This log entry collects the band gaps of 11 crystals of space group I4mm that contain oxygen, calculated at the MS2 level in VASP 6.6.1. Structures were relaxed beforehand with PBEsol. The column for mean atomic mass is fixed by each formula and was not calculated.

```
crystal    band gap (eV)  mean atomic mass (u)
TaSbO5               2.3                 54.67
Sr3HfTiO7            2.2                 50.10
BaTi2PbO6            2.2                 53.63
BaSn2PbO6            1.5                 67.79
HfTiSn2O6            1.4                 55.98
Ca4SbAsO             1.4                 53.28
Sr3NbGaO7            0.7                 44.79
Sr3ScNbO7            0.6                 42.73
Sr3NbAlO7            0.3                 41.23
TiNbSn2O6            0.0                 47.42
Sr3NbInO7            0.0                 48.55
```

No steady trend in band gap appears down the group, as the series Sr3NbAlO7 0.3 eV, Sr3NbGaO7 0.7 eV, Sr3NbInO7 0.0 eV shows. As a rule, though with exceptions, the band gap is larger in crystals whose mean atomic mass is higher. An exception is HfTiSn2O6 against Sr3HfTiO7. Its mean atomic mass is higher (55.98 u against 50.10 u), yet its band gap is smaller (1.4 eV against 2.2 eV).